Computed Poisson's ratio and elastic constant C44 of crystals of space group R32

The table lists 11 crystals of space group R32 with their Poisson's ratio and elastic constant C44. We calculated these values with MACE-MPA-0+D3(BJ), using MACE.

| crystal | Poisson's ratio | C44 (GPa) |
|---|---|---|
| AlInSe3 | 0.37 | 16.57 |
| CdSnO3 | 0.35 | 48.61 |
| AlInS3 | 0.34 | 27.58 |
| AlGaS3 | 0.34 | 28.42 |
| YInO3 | 0.33 | 57.69 |
| YGaO3 | 0.33 | 59.11 |
| YAlO3 | 0.31 | 73.97 |
| YScO3 | 0.30 | 71.64 |
| AlInO3 | 0.30 | 84.20 |
| MgHfO3 | 0.29 | 79.08 |
| Al5GaN6 | 0.28 | 193.71 |

The Poisson's ratio spans from 0.28 for Al5GaN6 to 0.37 for AlInSe3. A higher Poisson's ratio usually goes with a lower elastic constant C44 in this set. The trend does not hold for CdSnO3 and AlInS3. CdSnO3 has a Poisson's ratio of 0.35, which is higher than the 0.34 of AlInS3. Its elastic constant C44 of 48.61 GPa is still higher than the 27.58 GPa of AlInS3.